Crystals that contain lithium and their density, volume per atom and band gap

This table covers 13 crystals that contain lithium. For each, it gives the density, volume per atom and band gap. We calculated them with HSE06 in VASP.

```
crystal	structure	density (g/cm³)	volume per atom (Å³)	band gap (eV)
LiMgSb	half-Heusler	4.03	21.01	0.00
Na5Li3	Im-3m	0.90	31.24	0.00
NaLi7	Im-3m	0.65	22.69	0.00
Li2SnTe3	Cm	4.41	32.37	0.66
Na2LiSb	Heusler	2.97	24.39	1.18
NaLi2Sb	Heusler	3.35	19.63	1.22
Li6NCl3	P-3m1	1.91	14.10	3.26
BaLiCuO2	P-4m2	4.90	16.26	3.40
LiTaO3	cubic perovskite	6.48	12.08	3.74
Li2ScInS4	P222_1	2.74	22.86	3.84
Li2LaAlO4	C2/m	3.99	12.69	4.24
LiO	P4_2/mnm	1.96	9.71	5.49
Li2CO3	P6_3/mcm	2.53	8.09	5.82
```

The band gap tends to fall as the volume per atom rises. When the volume per atom is larger, the band gap is mostly smaller. An exception is Na2LiSb. Its volume per atom of 24.39 Å³ is larger than the 21.01 Å³ of LiMgSb. Its band gap of 1.18 eV is larger than the 0.00 eV of LiMgSb. Compare NaLi7 and Li2ScInS4. Their volume per atom is almost equal, at 22.69 Å³ and 22.86 Å³. Their band gap differs, at 0.00 eV and 3.84 eV.